The change in volume per atom, substitution energy and distance to the site's neighbours shown for these 14 antimony-doped crystals that contain sulfur come from PBE+D3(BJ) calculations run in the unnamed plane-wave code.

| crystal | crystal structure | defect | change in volume (%) | substitution energy (eV) | mean distance to neighbours (Å) |
|---|---|---|---|---|---|
| WS2 | P6_3/mmc | Sb-doped, +2.4% biaxial strain in the (0001) plane, cell of 24 atoms | 1.39 | 2.68 | 2.756 |
| Mo4Se3S5 | P3m1 | Sb-doped, cell of 36 atoms | 0.95 | 2.32 | 2.745 |
| Mo4Te3Se2S3 | Cm | Sb-doped, cell of 24 atoms | -1.05 | 0.95 | 2.776 |
| WMoSe2S2 | P-6m2 | Sb-doped, cell of 24 atoms | 4.14 | 4.70 | 2.564 |
| GeSnS4 | I4_1/a | Sb-doped, cell of 60 atoms | 1.03 | 1.49 | 2.513 |
| Sn4Se3S5 | Cm | Sb-doped, cell of 24 atoms | 0.60 | 1.72 | 2.987 |
| WMo3Se3S5 | Cm | Sb-doped, cell of 24 atoms | 3.83 | 5.23 | 2.606 |
| VWS4 | P-6m2 | Sb-doped, cell of 24 atoms | 4.19 | 5.43 | 2.544 |
| Pt2Se3S | P3m1 | Sb-doped, cell of 24 atoms | 0.97 | 0.27 | 2.640 |
| W2SeS3 | P-3m1 | Sb-doped, cell of 36 atoms | 0.56 | 2.20 | 2.789 |
| Ta3NbSeS7 | P3m1 | Sb-doped, cell of 48 atoms | -0.46 | 1.43 | 2.957 |
| NbWSe2S2 | Cm | Sb-doped, cell of 36 atoms | 1.01 | 2.44 | 2.838 |
| Pt2TeSeS2 | Pm | Sb-doped, cell of 48 atoms | -0.11 | -0.15 | 2.650 |
| Ge5Se3S7 | P3m1 | Sb-doped, cell of 60 atoms | 1.04 | 0.17 | 2.690 |

Crystals with a higher substitution energy tend to have a larger change in volume per atom, though not in every case. Sb-doped W2SeS3 has a higher substitution energy than Sb-doped Ge5Se3S7 (2.20 eV against 0.17 eV). Its change in volume per atom, at 0.56 %, is nevertheless smaller than the 1.04 % of Sb-doped Ge5Se3S7. Sb-doped VWS4 has the highest substitution energy in the table (5.43 eV). The lowest belongs to Sb-doped Pt2TeSeS2 (-0.15 eV). The defects are neutral, and their energies are for atoms exchanged with the pure elements.